The outward shift of the neighbours and maximum shift of a host atom of 8 gold vacancies were obtained from EAM calculations run in LAMMPS, and the results are tabulated here.

| crystal | crystal structure | defect | mean outward shift of neighbours (Å) | max. shift of a host atom (Å) |
|---|---|---|---|---|
| AgAu2 | Immm | Au vacancy, cell of 26 atoms | 0.0 | 0.151 |
| CuAu3 | Cu3Au type | Au vacancy, cell of 31 atoms | 0.0 | 0.083 |
| Ag2Au | Cm | Au vacancy (site 2 of 4), cell of 35 atoms | 0.0 | 0.059 |
| Ag3Au | P-6m2 | Au vacancy, cell of 35 atoms | 0.0 | 0.055 |
| AuPd | R-3m | Au vacancy, −0.5% biaxial strain in the (0001) plane, cell of 31 atoms | 0.0 | 0.052 |
| CuAu7 | Fm-3m | Au vacancy (next to 12 Au), cell of 31 atoms | 0.0 | 0.048 |
| Au2Pb | cubic Laves | Au vacancy, cell of 23 atoms | 0.0 | 0.044 |
| CuAu2 | P-3m1 | Au vacancy, cell of 26 atoms | 0.0 | 0.034 |

- The largest maximum shift of a host atom in the table, 0.151 Å, was found for the Au vacancy in AgAu2. The smallest, 0.034 Å, was found for the Au vacancy in CuAu2.
- Sorting the crystals by outward shift of the neighbours did not bring the maximum shifts of a host atom into any clear order.
- Averaged over the 3 crystals that contain silver, the maximum shift of a host atom was 0.088 Å. For the rest it was 0.052 Å.